### Calculated mean nearest-neighbour distance and shear modulus for crystals that contain potassium

Calculated with LDA in CP2K 2026.2: mean nearest-neighbour distance and shear modulus for 8 crystals that contain potassium. The mean atomic mass column comes from the formula, not from the calculations.

```
crystal,mean atomic mass (u),mean nearest-neighbour distance (Å),shear modulus (GPa)
KScTe2 (R-3m),84.81,3.022,22.84
CsKS (half-Heusler),68.02,3.296,5.12
RbKAlAgF6 (F-43m),37.34,2.077,17.66
KBiO3 (cubic perovskite),59.21,2.275,72.50
KInSe2 (I4/mcm),77.97,2.795,16.51
K2Te (antifluorite),68.60,3.447,7.24
CsKSe (half-Heusler),83.66,3.419,4.81
RbKTe (half-Heusler),84.06,3.528,6.21
```

Shear modulus is highest for KBiO3 (72.50 GPa) and lowest for CsKSe (4.81 GPa). Mean nearest-neighbour distance tends to be smaller where shear modulus is higher.

K2Te and CsKS go against this: K2Te has the higher shear modulus (7.24 GPa against 5.12 GPa) but the larger mean nearest-neighbour distance (3.447 Å against 3.296 Å). RbKTe is another exception: its shear modulus is higher than that of CsKSe (6.21 GPa against 4.81 GPa), yet its mean nearest-neighbour distance is larger (3.528 Å against 3.419 Å).